Calculated maximum atomic spin moment and density of states near the Fermi level of crystals that contain iron

Below are 11 crystals that contain iron with their maximum atomic spin moment and density of states near the Fermi level, as calculated using VASP with PBEsol.

```
crystal	structure	max. spin moment of an atom (μB)	DOS within 0.2 eV of the Fermi level (states/eV per atom)
ZrFeH2	Cmmm	0.281	0.634
Fe2SiGe	P2_1	0.963	0.975
Zn2Fe3Co3C2	P4mm	1.417	0.735
MnFeB2	P2_1/m	1.679	0.519
Fe2Ge	P6_3/mmc	2.248	0.961
CrFeAs2	P-3m1	2.337	0.612
YInFe2O6	R32	2.438	0.612
Fe3Co3Pt2	Pmmm	2.706	1.055
FeRhGe	P-62m	2.721	0.721
Fe2PdPt	P4/mmm	2.846	0.620
FeO	rock salt	3.604	0.643
```

Of all entries, FeO has the largest maximum atomic spin moment at 3.604 μB, while ZrFeH2 has the smallest at 0.281 μB. Across these crystals, maximum atomic spin moment shows no clear dependence on density of states near the Fermi level. ZrFeH2 and FeO have nearly the same density of states near the Fermi level (0.634 states/eV per atom and 0.643 states/eV per atom) but clearly different maximum atomic spin moments (0.281 μB and 3.604 μB).